Calculated density and volume per atom of crystals of space group P6/mmm that contain zinc

For 11 crystals of space group P6/mmm that contain zinc, the table gives the density and volume per atom as PET-OMat-S calculations in UPET 0.3.1 yield them. The mean atomic mass does not come from the calculations but follows directly from the formula.

| crystal | density (g/cm³) | mean atomic mass (u) | volume per atom (Å³) |
|---|---|---|---|
| LaZn3Pb2 | 8.3 | 124.9 | 24.9 |
| La2Zn3Pd4Ge3 | 8.2 | 93.1 | 18.9 |
| CaZn2Pd3 | 7.4 | 81.7 | 18.2 |
| LaZn5 | 7.0 | 77.6 | 18.4 |
| La2Zn3Ni4Ge3 | 7.7 | 77.2 | 16.7 |
| Zn | 7.0 | 65.4 | 15.4 |
| LaZn3Si2 | 5.8 | 65.2 | 18.6 |
| ZnCo | 7.1 | 62.2 | 14.5 |
| CaZn5 | 5.7 | 61.2 | 17.9 |
| YZn3C2 | 6.5 | 51.5 | 13.2 |
| Li2Zn | 2.9 | 26.4 | 15.2 |

Of all entries, LaZn3Pb2 shows the largest volume per atom (24.9 Å³), while YZn3C2 shows the smallest (13.2 Å³). The table shows a tendency for the mean atomic mass to increase along with the volume per atom.

Compare LaZn3Si2 with CaZn2Pd3: the volume per atom of LaZn3Si2, 18.6 Å³, exceeds that of CaZn2Pd3, 18.2 Å³, yet the mean atomic mass of LaZn3Si2, 65.2 u, is lower than the 81.7 u of CaZn2Pd3. The 5 crystals that contain lanthanum have a mean volume per atom of 19.5 Å³, the others one of 15.7 Å³.